### Calculated band gap, electron affinity and ionisation energy for films with (110) faces

We calculated band gap, electron affinity and ionisation energy for 11 films with (110) faces with PBE, running VASP 6.6.1. The values follow. Structures come from an earlier relaxation with PBEsol.

| crystal | crystal structure | film | band gap (eV) | electron affinity (eV) | ionisation energy (eV) |
|---|---|---|---|---|---|
| SrF2(110) | fluorite | 10.2 Å | 5.49 | 0.9 | 6.418 |
| SiO2(110) | C222_1 | 8.7 Å | 5.18 | 3.1 | 8.255 |
| KF(110) | – | 11 Å, K at the surface | 4.68 | 0.9 | 5.577 |
| SiC(110) | zinc blende | 6.2 Å, H-capped | 2.44 | 2.7 | 5.167 |
| ZnS(110) | zinc blende | 15.1 Å | 2.40 | 3.6 | 6.013 |
| AlN(110) | zinc blende | 7.7 Å | 2.30 | 3.2 | 5.468 |
| SrTe(110) | rock salt | 9.4 Å | 1.69 | 2.5 | 4.222 |
| Ba3Ca2S5(110) | – | 11 Å, Ca at the surface | 1.42 | 3.1 | 4.491 |
| SiGe(110) | zinc blende | 15.7 Å, H-capped | 0.86 | 3.6 | 4.420 |
| InAs(110) | zinc blende | 10.8 Å | 0.67 | 4.2 | 4.832 |
| BAs(110) | zinc blende | 21.9 Å | 0.25 | 4.8 | 5.031 |

Crystals with a larger band gap mostly have a smaller electron affinity. The tendency fails for ZnS(110) and Ba3Ca2S5(110): band gap 2.40 eV against 1.42 eV, electron affinity 3.6 eV against 3.1 eV. The crystal with the larger band gap, ZnS(110), has the larger electron affinity.